**Comparing crystals of two elements by minimum direct gaps**

Using GPAW and MS2, we calculated the minimum direct gaps for 11 crystals of two elements, and the table shows the results. The structures themselves were not relaxed in these calculations. That step had been done earlier with PBE+D3(BJ). The mean atomic mass is simply worked out from the formula, not calculated like the other properties.

\begin{tabular}{lrrr}
\hline
crystal & structure & mean atomic mass (u) & minimum direct gap (eV) \\
\hline
MgCl2 & R-3m & 31.74 & 6.44 \\
CdI2 & CdI2 type & 122.07 & 3.03 \\
WS2 & R3m & 82.65 & 1.98 \\
WSe2 & P6\_3/mmc & 113.93 & 1.60 \\
CuCl & I4\_1/amd & 49.50 & 1.30 \\
SnSe2 & CdI2 type & 92.22 & 1.22 \\
Bi2Se3 & Pnma & 130.97 & 1.05 \\
InSe & P6\_3/mmc & 96.90 & 0.73 \\
InTe & P6\_3/mmc & 121.21 & 0.59 \\
Bi2Te3 & R-3m & 160.15 & 0.25 \\
Bi2Se3 & R-3m & 130.97 & 0.25 \\
\hline
\end{tabular}

On average, the minimum direct gap is 0.52 eV for the 3 crystals that contain bismuth and 2.11 eV for the others. The mean atomic mass generally moves against the minimum direct gap. Crystals with a larger minimum direct gap mostly show a lower mean atomic mass, even if not all of them do. The trend does not hold for CdI2 and SnSe2. With 3.03 eV against 1.22 eV, CdI2 is the one whose minimum direct gap is larger, but its mean atomic mass is higher (122.07 u against 92.22 u). A further case involves Bi2Se3 (Pnma) and InTe: although Bi2Se3 (Pnma) has the larger minimum direct gap, 1.05 eV to the 0.59 eV of InTe, the mean atomic mass of Bi2Se3 (Pnma) is higher, 130.97 u against 121.21 u.